Calculated Poisson's ratio, formation energy, estimated Vickers hardness and Debye temperature for a set of crystals that contain silicon

The table below collects the Poisson's ratio, formation energy, estimated Vickers hardness and Debye temperature of 12 crystals that contain silicon, all of which were calculated at the PET-MAD-S 1.6 level with UPET 0.3.1.

| crystal | structure | Poisson's ratio | formation energy (eV/atom) | estimated Vickers hardness (GPa) | elastic Debye temperature (K) |
|---|---|---|---|---|---|
| SiGeSn2 | R3m | 0.298 | 0.1924 | 3.5 | 235.8 |
| Si3Ge2Sn3 | Cm | 0.275 | 0.1862 | 4.6 | 285.4 |
| Si4GeSn3 | P2 | 0.265 | 0.1409 | 5.2 | 316.2 |
| Si3Ge4Sn3 | R3m | 0.274 | 0.1011 | 4.9 | 292.7 |
| Si3Ge5Sn4 | Cm | 0.270 | 0.0786 | 4.8 | 283.4 |
| Si4Ge5Sn | I-4m2 | 0.259 | 0.0406 | 6.2 | 360.7 |
| SiGe | wurtzite | 0.246 | 0.0261 | 7.4 | 421.4 |
| Si4SnC5 | I-4m2 | 0.190 | −0.0488 | 22.9 | 872.3 |
| InSiP | R3m | 0.276 | −0.1861 | 5.6 | 349.1 |
| Si4GeC5 | Imm2 | 0.169 | −0.2019 | 25.8 | 995.6 |
| Si3GeSn2N8 | Pm | 0.286 | −0.4767 | 11.4 | 566.6 |
| Si3Ge2SnN8 | Pm | 0.285 | −0.5916 | 13.1 | 631.8 |

- Taken together, the entries show the formation energy falling as the estimated Vickers hardness grows in most cases, so that a higher estimated Vickers hardness mostly goes with a lower formation energy.
- One departure from the trend concerns Si4GeSn3 and Si3Ge5Sn4. Although the estimated Vickers hardness of Si4GeSn3 is higher, at 5.2 GPa compared with 4.8 GPa, its formation energy is higher, 0.1409 eV/atom against 0.0786 eV/atom.
- The formation energy spans the range from −0.5916 eV/atom for Si3Ge2SnN8 to 0.1924 eV/atom for SiGeSn2.